The volume per atom, longitudinal speed of sound and density shown here for 14 crystals that contain ruthenium come from PBEsol calculations run in GPAW 26.7.0.

| crystal | structure | volume per atom (Å³) | longitudinal speed of sound (km/s) | density (g/cm³) |
|---|---|---|---|---|
| NbRuGe | P-6m2 | 15.074 | 6.001 | 9.790 |
| TiRuTe | half-Heusler | 18.514 | 5.404 | 8.268 |
| TiAlRu2 | Heusler | 13.704 | 6.565 | 8.391 |
| Al3GaRu2 | C2 | 13.792 | 6.752 | 7.079 |
| NiRu2Si2Ge | P4/mmm | 12.354 | 6.279 | 8.728 |
| RuP2 | Pnnm | 14.319 | 7.996 | 6.301 |
| RuSi | CsCl type | 12.382 | 7.066 | 8.660 |
| Al2NiRu | Heusler | 12.512 | 6.687 | 7.091 |
| TaRuGe | P-6m2 | 15.084 | 5.298 | 13.014 |
| GaRu | CsCl type | 13.420 | 5.894 | 10.567 |
| Ru2SiGe | P2_1 | 13.516 | 6.083 | 9.302 |
| AlRu | CsCl type | 13.236 | 6.797 | 8.032 |
| TaNbRu2 | P4/mmm | 15.564 | 5.400 | 12.696 |
| FeRu2Sn | Heusler | 14.533 | 5.726 | 10.760 |

Crystals with a higher longitudinal speed of sound tend to have a lower density. Ru2SiGe doesn't follow this tendency: its longitudinal speed of sound is higher than that of TiRuTe (6.083 km/s against 5.404 km/s), yet its density is higher (9.302 g/cm³ against 8.268 g/cm³). At 7.996 km/s, the longitudinal speed of sound of RuP2 is the highest longitudinal speed of sound here. The lowest longitudinal speed of sound is that of TaRuGe, at 5.298 km/s. With a longitudinal speed of sound of 5.404 km/s for TiRuTe and 5.400 km/s for TaNbRu2, the two are almost level, yet their values of density differ clearly, at 8.268 g/cm³ and 12.696 g/cm³.